**Calculated static permittivity, volume per atom and density of crystals that contain bismuth**

For this exercise we took 8 crystals that contain bismuth and calculated their static permittivity, volume per atom and density with PBE+D3(BJ), using Quantum ESPRESSO. The results are in the table.

| crystal | structure | static relative permittivity | volume per atom (Å³) | density (g/cm³) |
|---|---|---|---|---|
| BiI3 | R-3 | 13.23 | 42.2 | 5.8 |
| BiSbI6 | R3 | 14.60 | 41.2 | 5.5 |
| BiSbI3Cl3 | P3 | 16.98 | 36.0 | 4.7 |
| BiBr3 | P-31m | 12.03 | 35.4 | 5.3 |
| BiCl3 | P-31m | 11.23 | 31.2 | 4.2 |
| BiSBr | Pnma | 33.78 | 26.8 | 6.6 |
| BiTeF | P6_3mc | 31.37 | 26.7 | 7.4 |
| BiBrO | P4/nmm | 40.98 | 20.9 | 8.1 |

The static permittivity was highest for BiBrO at 40.98 and lowest for BiCl3 at 11.23. The density and the static permittivity tended to move together. Crystals whose density was higher mostly had a static permittivity that was higher. Not all crystals followed this. Compared with BiSbI3Cl3, BiI3 had a higher density, 5.8 g/cm³ against 4.7 g/cm³, and still a lower static permittivity, 13.23 against 16.98. The mean static permittivity was 28.93 for the 3 crystals that contain bromine and 17.48 for all the others.